# Calculated change in volume per atom and distance to the site's neighbours, point defects in crystals that contain germanium

This entry records the change in volume per atom and distance to the site's neighbours of 10 point defects in crystals that contain germanium. The values came from PBE calculations run in CP2K.

| crystal | crystal structure | defect | change in volume (%) | mean distance to neighbours (Å) |
|---|---|---|---|---|
| WSiGe | Pmmn | 25% Zr | 4.799 | 2.7743 |
| GeS | R3m | 25% Sb, −3% biaxial strain in the (0001) plane | 12.605 | 2.7497 |
| Si3Ge5C2 | Cm | 10% Sb | 2.564 | 2.6293 |
| Ge7Sn | Amm2 | 14.3% As | 3.325 | 2.5939 |
| Ru5Si4Ge | R-3m | 25% Al | 0.575 | 2.5789 |
| Ge4Sn | C2/m | 6.25% P | 0.016 | 2.5284 |
| Ge | P6_3/mmc | 3.12% P | 0.085 | 2.4765 |
| Si7Ge | R3 | Al-doped, −1.5% biaxial strain in the (0001) plane, cell of 32 atoms | -0.033 | 2.4607 |
| Si3Ge5 | P-43m | 16.7% Ga | 1.154 | 2.4524 |
| Si4Ge3Sn2C3 | P3m1 | 16.7% N | 0.922 | 1.8283 |

In most cases, a crystal with a larger distance to the site's neighbours also showed a larger change in volume per atom. Ge4Sn with 6.25% P and Si3Ge5 with 16.7% Ga were one exception. Although Ge4Sn with 6.25% P had the larger distance to the site's neighbours (2.5284 Å, against 2.4524 Å for Si3Ge5 with 16.7% Ga), its change in volume per atom of 0.016 % was smaller than the 1.154 % of Si3Ge5 with 16.7% Ga. The change in volume per atom of WSiGe with 25% Zr (4.799 %) differed clearly from that of GeS with 25% Sb (12.605 %), even though their distance to the site's neighbours was nearly equal (2.7743 Å and 2.7497 Å). GeS with 25% Sb came out with the largest change in volume per atom (12.605 %), while Al-doped Si7Ge had the smallest change in volume per atom (-0.033 %).